**Mean nearest-neighbour distance, surface energy and work function of films that contain titanium**

This table holds the mean nearest-neighbour distance, surface energy and work function of 7 films that contain titanium. The numbers come from PBEsol calculations run in the unnamed code.

| crystal | crystal structure | film | mean nearest-neighbour distance (Å) | surface energy (J/m²) | work function (eV) |
|---|---|---|---|---|---|
| TiSi(110) | Pnma | 4.7 Å | 2.46 | 2.05 | 4.5 |
| HfTiNbN3(11-20) | P3m1 | 9.3 Å | 2.08 | 2.70 | 3.3 |
| TiAl4Co(010) | Amm2 | 5.9 Å | 2.52 | 1.77 | 4.3 |
| Hf2Ti2C3N(11-20) | R-3m | 4.7 Å | 2.14 | 3.67 | 3.8 |
| TiAlCoRu(110) | F-43m | 4.2 Å | 2.39 | 2.57 | 4.6 |
| ZrTiC2(11-20) | R-3m | 9.5 Å | 2.12 | 3.55 | 3.5 |
| Hf2TiN3(100) | P2_1/m | 5.4 Å | 2.01 | 2.95 | 4.0 |

The mean nearest-neighbour distance is largest for TiAl4Co(010) (2.52 Å) and smallest for Hf2TiN3(100) (2.01 Å). Compare the mean nearest-neighbour distance and surface energy columns. Mostly, where the mean nearest-neighbour distance is larger, the surface energy is lower. Take Hf2Ti2C3N(11-20) and HfTiNbN3(11-20). The mean nearest-neighbour distance of Hf2Ti2C3N(11-20) is larger (2.14 Å vs. 2.08 Å), but its surface energy is higher (3.67 J/m² vs. 2.70 J/m²). This goes against the trend.